Computed ionisation energy and mean nearest-neighbour distance for films with (11-20) faces

The following table gives calculated values for 9 films with (11-20) faces. The ionisation energy and mean nearest-neighbour distance were computed with AM05, and all runs were performed with SIESTA.

| crystal | crystal structure | film | ionisation energy (eV) | mean nearest-neighbour distance (Å) |
|---|---|---|---|---|
| LaLuO3(11-20) | P3m1 | 7.5 Å | 3.92 | 2.1820 |
| ZnTe(11-20) | wurtzite | 8.6 Å | 5.29 | 2.6134 |
| AlN(11-20) | wurtzite | 4.7 Å | 5.43 | 1.8372 |
| AlP(11-20) | wurtzite | 9.6 Å | 5.62 | 2.3503 |
| ZnHgS2(11-20) | R3m | 4.0 Å | 5.72 | 2.3287 |
| ZnCd2SeS2(11-20) | P3m1 | 4.1 Å | 5.84 | 2.3928 |
| Cd2SeS(11-20) | P3m1 | 8.4 Å | 6.01 | 2.5309 |
| CsClO3(11-20) | R3m | 12.7 Å | 6.18 | 1.8599 |
| MgZnSe2(11-20) | P3m1 | 4.1 Å | 6.28 | 2.4499 |

The values of ionisation energy and mean nearest-neighbour distance do not appear to be related in any systematic way here. Of the crystals in the table, MgZnSe2(11-20) has the highest ionisation energy, at 6.28 eV, and LaLuO3(11-20) the lowest, at 3.92 eV. The 3 crystals that contain selenium have a mean ionisation energy of 6.04 eV, compared with 5.36 eV for the others.